### The maximum gap near the Fermi level and maximum atomic spin moment of point defects in crystals that contain nitrogen

For 17 point defects in crystals that contain nitrogen, the maximum gap near the Fermi level and maximum atomic spin moment were calculated with PBE0@PBE in GPAW. The values are collected in the following table. The geometries had been optimized with PBE prior to the calculations reported here.

```
crystal     crystal structure                                      defect  max. gap near the Fermi level (eV)  max. spin moment of an atom (μB)
AlBN2                   P-4m2                 N vacancy, cell of 31 atoms                                2.07                              0.06
B3PN2                      Cm   P vacancy (site 2 of 2), cell of 35 atoms                                1.50                              0.07
LiYNCl                    R3m                 N vacancy, cell of 27 atoms                                1.96                              0.08
Si3Ge3N8                   Cc   N vacancy (site 4 of 8), cell of 27 atoms                                1.79                              0.13
Si2GeN4                    Pm                  Sb-doped, cell of 28 atoms                                2.04                              0.16
Zr3Hf3N4O6                 Cm                                     12.5% C                                2.51                              0.17
Al5GaN6                  P31m                                     5.56% C                                3.01                              0.17
Ge3N4                    P31c            N interstitial, cell of 29 atoms                                2.85                              0.18
Si5GeN8                    Pm                   O-doped, cell of 28 atoms                                2.46                              0.21
AlN                  wurtzite                Al vacancy, cell of 35 atoms                                2.97                              0.22
Al3Ga2InN6                 Cm  Ga vacancy (site 1 of 2), cell of 35 atoms                                1.13                              0.23
Si3N4                    P31c                   C-doped, cell of 28 atoms                                3.45                              0.23
GaAlN2                   P3m1                Al vacancy, cell of 35 atoms                                1.90                              0.24
AlB2N3                 Cmc2_1            N interstitial, cell of 49 atoms                                3.05                              0.24
YGa9In2N12                 P1  Ga vacancy (site 4 of 9), cell of 23 atoms                                1.38                              0.26
GaInN2                    R3m                In vacancy, cell of 27 atoms                                1.40                              0.26
LiSiNO                 Pca2_1         Li-on-Si antisite, cell of 32 atoms                                4.86                              0.37
```

Of all entries, the Li-on-Si antisite in LiSiNO shows the largest maximum gap near the Fermi level and the Ga vacancy in Al3Ga2InN6 the smallest, with values of 4.86 eV and 1.13 eV. Knowing the maximum gap near the Fermi level of a crystal in this table gives no clear indication of its maximum atomic spin moment.